The table lists the distance to the site's neighbours, change in volume per atom, density of states near the Fermi level and substitution energy of 7 point defects in crystals that contain aluminium, calculated with HSE06 in the unnamed code.

```
crystal      crystal structure                      defect  mean distance to neighbours (Å)  change in volume (%)  DOS within 0.4 eV of the Fermi level (states/eV per atom)  substitution energy (eV)
AlCuPt2                 P4/mmm  Ag-doped, cell of 32 atoms                             2.76                 1.296                                                        0.2                       1.0
ZrAl2Ga                 I4/mmm  Sn-doped, cell of 36 atoms                             2.98                 1.038                                                        0.2                       0.5
AlNi                 CsCl type  Sn-doped, cell of 32 atoms                             2.69                 3.966                                                        0.3                       3.6
AlPt2                     Pnma  Sn-doped, cell of 24 atoms                             2.75                 2.241                                                        0.3                       1.7
MnAl2Si               P6_3/mmc  Sn-doped, cell of 32 atoms                             2.74                 1.532                                                        0.3                       1.2
Sr2AlGa3Au4               C222  In-doped, cell of 30 atoms                             2.80                 1.540                                                        0.4                       0.8
TiAl                    P4/mmm  Ta-doped, cell of 32 atoms                             2.84                 0.085                                                        0.6                       0.2
```

At the extremes of substitution energy stand Sn-doped AlNi with 3.6 eV and Ta-doped TiAl with 0.2 eV. Crystals with a larger distance to the site's neighbours tend to have a lower substitution energy. The tendency does not hold for Sn-doped ZrAl2Ga and Ta-doped TiAl: the distance to the site's neighbours of Sn-doped ZrAl2Ga is larger (2.98 Å against 2.84 Å), but its substitution energy, 0.5 eV, is higher than that of Ta-doped TiAl, 0.2 eV.

Each defect is neutral, and its energy refers to exchange of atoms with the pure elements.